The band gap and mean nearest-neighbour distance of sheets that contain sulfur

Here I collect 12 sheets that contain sulfur together with their band gap and mean nearest-neighbour distance. All values come from my own WC calculations in GPAW 26.7.0.

```
crystal,band gap (eV),mean nearest-neighbour distance (Å)
ReMoS4,0.00,2.381
Tl2S,1.25,2.871
Bi2S3,0.99,2.768
Ga2SeS,2.26,2.407
Ta2Sn2Se7S,0.00,2.570
Cd2SeS,0.19,2.665
TiSnSe2S2,0.00,2.493
PtSnS4,1.19,2.417
Al2SeS,1.99,2.383
HfTeS,0.00,2.653
ZrSnSe2S2,0.00,2.569
In2SeS,1.75,2.578
```

If there is a connection between mean nearest-neighbour distance and band gap in these crystals, the table does not show it clearly.